# Crystals of space group P6_3/mmc that contain ruthenium: calculated lattice parameter a and density

Collected here are the lattice parameter a and density of 7 crystals of space group P6_3/mmc that contain ruthenium. None of the values is taken from experiment, since each was obtained in a SevenNet-0 calculation with SevenNet.

```
crystal  a (Å)  density (g/cm³)
YRu2      5.27              8.9
Ru2Si     4.22              9.5
ZrRu2     5.19              9.7
Co3Ru     5.08             10.0
Rh3Ru     5.47             12.0
TaRu3     5.60             13.5
Ru3Re     5.50             14.3
```

A general tendency emerges from the data, in that a higher density is usually found in crystals with a larger lattice parameter a. One pair that departs from this trend is YRu2 and Co3Ru. Although the lattice parameter a of YRu2 is larger (5.27 Å compared with 5.08 Å), its density of 8.9 g/cm³ is lower than the 10.0 g/cm³ found for Co3Ru. The density spans a range from 8.9 g/cm³ for YRu2 up to 14.3 g/cm³ for Ru3Re.